Here we compare 6 films that contain copper. For each one the table gives the mean nearest-neighbour distance and surface energy. The values come from rigid-ion Morse calculations in LAMMPS.

```
crystal           crystal structure    film  mean nearest-neighbour distance (Å)  surface energy (J/m²)
Cu2O(111)                     Pn-3m   4.9 Å                                 1.85                  0.716
CuScO2(11-20)              P6_3/mmc   4.9 Å                                 1.91                  1.206
AlCuO2(11-20)              P6_3/mmc   7.1 Å                                 1.81                  1.489
ScAlCu2O4(11-20)              P-3m1   6.0 Å                                 1.86                  1.012
LiCuO(110)                   I4/mmm  18.1 Å                                 1.90                  0.316
SrFeCuO3(010)                  Amm2   5.9 Å                                 1.95                  1.472
```

The mean nearest-neighbour distance ranges from 1.81 Å for AlCuO2(11-20) to 1.95 Å for SrFeCuO3(010). In this table the surface energy and the mean nearest-neighbour distance show no clear relation.